The table lists the density, formation energy and mean nearest-neighbour distance of 11 crystals of three elements, calculated with PET-OMat-S in UPET. Unlike the other columns, the mean atomic mass follows directly from the formula.

```
crystal                density (g/cm³)  formation energy (eV/atom)  mean atomic mass (u)  mean nearest-neighbour distance (Å)
TiTa3Co8 (P3m1)                 11.737                      -0.248                 88.52                               2.4826
AlBN2 (Pmn2_1)                   3.356                      -1.066                 16.45                               1.6411
NbIrSi (Pnma)                   11.502                      -0.854                104.40                               2.5078
ZrPtSi (half-Heusler)            9.087                      -1.033                104.80                               2.6522
Ni3Pt3Si2 (Pmmm)                13.155                      -0.415                102.19                               2.5883
Mn2HgTe3 (Imm2)                  5.744                      -0.122                115.54                               2.7601
CoIrRu (Imm2)                   15.004                       0.033                117.41                               2.6082
ZrTi2C3 (Immm)                   5.506                      -0.820                 37.17                               2.1981
Cu3Pd3Sn2 (R-3m)                 9.880                      -0.228                 93.41                               2.6575
Ba2CuS3 (P-6)                    3.377                      -1.132                 72.40                               2.4948
GePbC2 (P6_3mc)                  8.154                       1.050                 75.96                               2.0685
```

- The highest density belongs to CoIrRu, the lowest to AlBN2.
- Where the density is higher, the mean atomic mass is mostly higher as well.
- One exception: TiTa3Co8 has a higher density than Mn2HgTe3 (11.737 g/cm³ against 5.744 g/cm³), while its mean atomic mass is lower (88.52 u against 115.54 u).
- Mn2HgTe3 has heavier atoms than TiTa3Co8 but is still less dense. The cause is the larger room each atom of Mn2HgTe3 takes up, 33.401 Å³ compared with 12.523 Å³.
- The 3 crystals that contain silicon have a mean density of 11.248 g/cm³, the others one of 7.845 g/cm³.